Logged here are 16 crystals of two elements with their basal-plane Drude plasma energy, Fermi velocity and c-axis product of resistivity and mean free path, computed at the r2SCAN level using the unnamed code. The crystal structures had been relaxed beforehand with PBEsol.

| crystal | structure | basal-plane Drude plasma energy (eV) | mean Fermi velocity (×10⁵ m/s) | c-axis product of resistivity and mean free path (×10⁻¹⁶ Ω m²) |
|---|---|---|---|---|
| VGa2 | P6/mmm | 3.41 | 2.87 | 9.445 |
| NiCu3 | P-6m2 | 6.92 | 5.73 | 11.141 |
| CuS | NiAs type | 4.79 | 4.69 | 5.216 |
| PdS | NiAs type | 3.74 | 4.35 | 8.513 |
| LuC2 | I4/mmm | 7.05 | 10.63 | 7.658 |
| HfF2 | I4/mmm | 2.85 | 3.76 | 5.243 |
| NiS | NiAs type | 3.98 | 3.64 | 7.137 |
| TaNi2 | I4/mmm | 4.49 | 4.52 | 16.181 |
| YC2 | I4/mmm | 6.55 | 9.74 | 8.027 |
| CoAs | NiAs type | 6.12 | 5.11 | 9.809 |
| AgW2 | CdI2 type | 5.65 | 4.54 | 7.812 |
| PtTe | WC type | 4.12 | 5.39 | 6.619 |
| RbO2 | I4/mmm | 1.53 | 1.06 | 7.447 |
| YTe | WC type | 3.79 | 2.81 | 15.528 |
| Ta2Ag | CdI2 type | 4.57 | 5.41 | 4.733 |
| VAl2 | P6/mmm | 3.65 | 2.45 | 10.156 |

Of the crystals listed, TaNi2 has the largest c-axis product of resistivity and mean free path, at 16.181 ×10⁻¹⁶ Ω m², whilst Ta2Ag has the smallest, at 4.733 ×10⁻¹⁶ Ω m². Sorting by c-axis product of resistivity and mean free path does not bring the Fermi velocity into any recognisable order here. Averaged over the 3 crystals that contain nickel, the c-axis product of resistivity and mean free path is 11.486 ×10⁻¹⁶ Ω m². For the remainder the average is 8.170 ×10⁻¹⁶ Ω m².